Computed shear modulus, elastic constant C44 and maximum zone-centre phonon frequency without LO shift for crystals of space group P3m1

Calculated values of shear modulus, elastic constant C44 and maximum zone-centre phonon frequency without LO shift for 12 crystals of space group P3m1 are collected in the table. All calculations used LDA and were run in SIESTA.

```
crystal	shear modulus (GPa)	C44 (GPa)	max. phonon at Γ, no LO shift (cm⁻¹)
Be2PI	27.6	10.9	711
Ga2CS	59.9	37.3	642
LiInSe2	12.9	8.9	422
MgCdHgTe3	12.9	10.4	266
MgGeN2	71.0	52.9	821
MgCdHgS3	15.9	13.7	360
Re2SeS3	37.5	29.1	374
Si5Sn	45.8	44.9	492
Mg2Cd2TeSe3	14.1	12.2	317
LiAlS2	19.0	13.2	567
Zr2SeS3	31.0	15.9	339
MgCdHgSe3	13.1	11.1	290
```

Crystals with a higher maximum zone-centre phonon frequency without LO shift tend to have a higher shear modulus as well. One departure from this trend concerns Be2PI and Si5Sn. Although the maximum zone-centre phonon frequency without LO shift of Be2PI is higher (711 cm⁻¹ versus 492 cm⁻¹), its shear modulus is lower (27.6 GPa versus 45.8 GPa). LiInSe2 and Zr2SeS3 also break the trend: the maximum zone-centre phonon frequency without LO shift of LiInSe2 is higher, at 422 cm⁻¹ compared with 339 cm⁻¹, yet its shear modulus is lower, at 12.9 GPa compared with 31.0 GPa. The 4 crystals that contain cadmium have a mean maximum zone-centre phonon frequency without LO shift of 308 cm⁻¹, the others one of 546 cm⁻¹.